Density of states near the Fermi level and work function of films with (11-20) faces

The table lists density of states near the Fermi level and work function for 18 films with (11-20) faces, calculated with LDA in SIESTA 5.4.2. All calculations used structures relaxed earlier with r2SCAN.

| crystal | crystal structure | film | DOS within 0.2 eV of the Fermi level (states/eV per atom) | work function (eV) |
|---|---|---|---|---|
| Sc3S2(11-20) | R-3m | 3.6 Å | 1.48 | 2.9 |
| AgRu(11-20) | R-3m | 6.8 Å | 1.25 | 4.6 |
| TaNbCN(11-20) | P3m1 | 4.5 Å | 0.64 | 3.8 |
| NbWCN(11-20) | P3m1 | 5.8 Å | 0.63 | 4.2 |
| InNiAg(11-20) | P3m1 | 6.6 Å | 0.60 | 4.6 |
| YNbN2(11-20) | P6_3/mmc | 4.7 Å | 0.58 | 2.6 |
| In2TeSe(11-20) | R-3m | 4.2 Å | 0.51 | 5.0 |
| Al6Cu3Ir(11-20) | P3m1 | 4.1 Å | 0.48 | 4.6 |
| Zr2CS(11-20) | P6_3/mmc | 8.5 Å | 0.48 | 3.3 |
| WSiC2(11-20) | R3m | 4.6 Å | 0.45 | 4.8 |
| Ta2CN(11-20) | P3m1 | 8.1 Å | 0.45 | 4.2 |
| In2AsP(11-20) | R-3m | 7.8 Å | 0.44 | 4.9 |
| HfB2(11-20) | P6/mmm | 10.9 Å | 0.43 | 4.5 |
| CuAuSnBi(11-20) | P3m1 | 8.7 Å | 0.42 | 4.6 |
| ZrHfNbN3(11-20) | P3m1 | 9.5 Å | 0.41 | 2.9 |
| Al6NiCuPt2(11-20) | P3m1 | 6.2 Å | 0.40 | 4.7 |
| NbSi2(11-20) | P6_422 | 8.7 Å | 0.35 | 4.2 |
| Ag(11-20) | R-3m | 7.1 Å | 0.27 | 4.5 |

The highest density of states near the Fermi level belongs to Sc3S2(11-20), at 1.48 states/eV per atom. The lowest density of states near the Fermi level belongs to Ag(11-20), at 0.27 states/eV per atom. Across the table, density of states near the Fermi level and work function vary without a clear relation.